### Computed ionisation energy and band gap of films with (10-10) faces

The table lists ionisation energy and band gap for 9 films with (10-10) faces. I calculated every value with PBE, running VASP. All structures had been relaxed beforehand with PBEsol.

| crystal | crystal structure | film | ionisation energy (eV) | band gap (eV) |
|---|---|---|---|---|
| Ge(10-10) | P6_3/mmc | 13.9 Å, H-capped | 4.2 | 0.48 |
| SiGe2Sn(10-10) | P6_3mc | 14.3 Å, H-capped | 4.3 | 0.32 |
| SiGe(10-10) | wurtzite | 6.8 Å, H-capped | 4.6 | 1.05 |
| HgTe(10-10) | wurtzite | 4.0 Å | 5.0 | 0.97 |
| InN(10-10) | – | 12 Å, In at the surface | 5.1 | 0.22 |
| ZnSe(10-10) | wurtzite | 10.3 Å | 5.6 | 1.77 |
| BN(10-10) | wurtzite | 6.6 Å | 5.7 | 4.41 |
| Mg3ZnO4(10-10) | – | 12 Å, Zn at the surface | 5.7 | 2.17 |
| Al2GaInO6(10-10) | P-3m1 | 11.0 Å | 5.9 | 1.67 |

The highest ionisation energy belongs to Al2GaInO6(10-10) (5.9 eV), while Ge(10-10) has the lowest (4.2 eV). Broadly speaking, a crystal with a larger band gap also has a higher ionisation energy, but the pattern is not strict. Against this, Ge(10-10) has a larger band gap than InN(10-10) (0.48 eV against 0.22 eV), while its ionisation energy is lower: 4.2 eV against 5.1 eV. On average, the ionisation energy is 4.4 eV for the 3 crystals that contain germanium and 5.5 eV for the others.